**Calculated values of band gap, ionisation energy and electron affinity for films that contain selenium**

All values in the table below are results of calculations with HSE06 in VASP. They give the band gap, ionisation energy and electron affinity of 14 films that contain selenium. Structural relaxation preceded the calculations and was carried out with PBEsol.

| crystal | crystal structure | film | band gap (eV) | ionisation energy (eV) | electron affinity (eV) |
|---|---|---|---|---|---|
| Li2Se(111) | antifluorite | 10.3 Å | 4.02 | 5.212 | 1.195 |
| Pb4TeSe2S(110) | P4mm | 6.1 Å | 1.62 | 4.639 | 3.014 |
| ZnBe3Se2S2(11-20) | R3m | 7.2 Å | 3.55 | 6.578 | 3.032 |
| Cd2HgTe2Se(11-20) | P3m1 | 4.5 Å | 2.45 | 5.791 | 3.339 |
| Pb2SeS(110) | P4mm | 9.2 Å | 1.34 | 4.746 | 3.402 |
| CdHgTeSe(11-20) | R3m | 4.5 Å | 2.25 | 5.809 | 3.564 |
| ZnHgSeS(11-20) | P3m1 | 6.0 Å | 2.52 | 6.314 | 3.792 |
| Pb6SeS5(10-10) | P-3m1 | 10.9 Å | 1.28 | 5.134 | 3.854 |
| Ge2SnSe3(11-20) | P3m1 | 6.0 Å | 0.74 | 4.752 | 4.016 |
| Ge3TeSeS(010) | Cm | 5.9 Å | 0.86 | 4.934 | 4.070 |
| CdSe(10-10) | wurtzite | 14.9 Å | 1.96 | 6.218 | 4.261 |
| PdSeS(010) | P2_1/c | 11.5 Å | 0.35 | 5.074 | 4.729 |
| HgSe(110) | zinc blende | 13.1 Å | 0.90 | 5.714 | 4.817 |
| ZrHfSe4(100) | I-4m2 | 10.5 Å | 1.17 | 6.239 | 5.065 |

The band gap ranges from 0.35 eV for PdSeS(010) to 4.02 eV for Li2Se(111). A larger band gap goes, as a rule, with a smaller electron affinity. Of ZnHgSeS(11-20) and Pb4TeSe2S(110), it is ZnHgSeS(11-20) that has the larger band gap (2.52 eV, against 1.62 eV for Pb4TeSe2S(110)). Its electron affinity, however, is larger: 3.792 eV against 3.014 eV.